**Density and volume per atom of crystals of space group P3m1**

This table holds calculated values of density and volume per atom for 14 crystals of space group P3m1. The calculations used PET-OMat-S and were run in UPET 0.3.1. The mean atomic mass column is computed from the chemical formula alone.

```
crystal,mean atomic mass (u),density (g/cm³),volume per atom (Å³)
Al7GaN8,23.17,3.6,10.770
Ti3NbAl2C2,39.31,4.6,14.201
AlCu,45.26,5.5,13.703
Mg2Zn4SeS5,45.78,3.5,21.732
EuGeN2,63.15,6.4,16.293
Ni5Ru3Si2Ge2,66.51,9.0,12.262
AlIn2SbP2,73.39,4.5,27.333
Be2CdHgSe4,80.86,5.7,23.370
ZnCd5Se6,91.77,5.3,28.837
Mg4Cd4Te7Se,94.94,4.6,34.531
InCuAg,95.41,9.0,17.512
Al2GaPt2,102.77,10.4,16.460
AlGa2In3Sb6,103.45,5.2,33.313
Hg2Pb4SeS5,122.44,6.1,33.459
```

Of all entries, Mg4Cd4Te7Se has the largest volume per atom, 34.531 Å³, and Al7GaN8 the smallest, 10.770 Å³. Crystals with a higher mean atomic mass mostly have a larger volume per atom as well.

Al2GaPt2 and AlIn2SbP2 go against this tendency. Al2GaPt2 has the higher mean atomic mass (102.77 u against 73.39 u), yet its volume per atom, 16.460 Å³, is smaller than that of AlIn2SbP2, 27.333 Å³. Likewise, Ni5Ru3Si2Ge2 has a higher mean atomic mass than Ti3NbAl2C2 (66.51 u against 39.31 u), and still its volume per atom is smaller: 12.262 Å³ for Ni5Ru3Si2Ge2, 14.201 Å³ for Ti3NbAl2C2. Calculations of this kind do not show whether all of these crystals can be made. Some exist only on paper.